The table gives calculated values of the density, formation energy and mean nearest-neighbour distance for 9 crystals that contain hafnium. The calculations were done in SevenNet with SevenNet-0. The mean atomic mass is included for comparison. It is found from the formula rather than from the calculations.

<table>
<tr><th>crystal</th><th>structure</th><th>density (g/cm³)</th><th>formation energy (eV/atom)</th><th>mean atomic mass (u)</th><th>mean nearest-neighbour distance (Å)</th></tr>
<tr><td>HfTiSi2O8</td><td>Pmmm</td><td>5.70</td><td>-2.798</td><td>34.2</td><td>1.8587</td></tr>
<tr><td>HfVCoSi2</td><td>I-4m2</td><td>7.95</td><td>-0.664</td><td>68.9</td><td>2.4504</td></tr>
<tr><td>ZrHfSe4</td><td>P-4m2</td><td>6.85</td><td>-1.164</td><td>97.6</td><td>2.7495</td></tr>
<tr><td>HfRuPb2O6</td><td>I4mm</td><td>9.63</td><td>-1.758</td><td>79.0</td><td>2.1148</td></tr>
<tr><td>HfTiGe2O6</td><td>P4/mmm</td><td>6.09</td><td>-2.054</td><td>46.8</td><td>2.1102</td></tr>
<tr><td>ZrHfS4</td><td>P4/mmm</td><td>5.42</td><td>-1.384</td><td>66.3</td><td>2.6984</td></tr>
<tr><td>HfPd5</td><td>F-43m</td><td>11.91</td><td>-0.461</td><td>118.4</td><td>2.7433</td></tr>
<tr><td>LiHf2AlO6</td><td>Pmm2</td><td>6.24</td><td>-2.934</td><td>48.7</td><td>1.9752</td></tr>
<tr><td>Hf3Al3C5</td><td>P6_3/mmc</td><td>8.51</td><td>-0.648</td><td>61.5</td><td>2.1343</td></tr>
</table>

Among these crystals, the mean nearest-neighbour distance is largest for ZrHfSe4 (2.7495 Å) and smallest for HfTiSi2O8 (1.8587 Å). When the crystals are compared, those with a higher mean atomic mass usually also show a larger mean nearest-neighbour distance, though there may be exceptions. HfRuPb2O6 and ZrHfS4 go against this tendency. HfRuPb2O6 has the higher mean atomic mass of the two (79.0 u against 66.3 u), but its mean nearest-neighbour distance (2.1148 Å) is smaller than that of ZrHfS4 (2.6984 Å). Whether all of these crystals can be made is not something these calculations can show. Some of them exist only on paper.